Crystals that contain calcium: calculated band gap and formation energy

For 9 crystals that contain calcium we collect here the band gap and formation energy, obtained from calculations with LDA in GPAW 26.7.0. The mean atomic mass column needs no calculation, since it is fixed by the formula of each crystal.

```
crystal        structure  band gap (eV)  mean atomic mass (u)  formation energy (eV/atom)
BaCaZr2O6           Amm2           3.34                 45.59                      -3.613
CaC2              I4/mmm           0.89                 21.37                       0.099
Sr2CaTi3O9          Cmmm           1.86                 33.53                      -3.508
BaCaHf2O6         P4/mmm           3.53                 63.04                      -3.627
SrCaPb2O6         P4/mmm           0.00                 63.81                      -1.856
BaCaZr2O6         P4/mmm           3.23                 45.59                      -3.593
Ca2Pb       antifluorite           0.64                 95.79                      -0.616
Ca2Au2Pb          P4/mbm           0.00                136.26                      -0.766
BaCaTi2O6         P4/mmm           1.82                 36.91                      -3.466
```

On the whole, the band gap is smaller in crystals whose formation energy is higher, although not in every case. One exception is CaC2: its formation energy of 0.099 eV/atom is higher than that of SrCaPb2O6 (-1.856 eV/atom), but its band gap, 0.89 eV, is larger than the 0.00 eV of SrCaPb2O6. Along BaCaTi2O6 -3.466 eV/atom, BaCaZr2O6 (P4/mmm) -3.593 eV/atom, BaCaHf2O6 -3.627 eV/atom, in which one element descends its group of the periodic table, the formation energy goes down with every step. The formation energy is highest for CaC2 (0.099 eV/atom) and lowest for BaCaHf2O6 (-3.627 eV/atom). Newcomers should be aware that LDA usually gives band gaps that are smaller than measured values.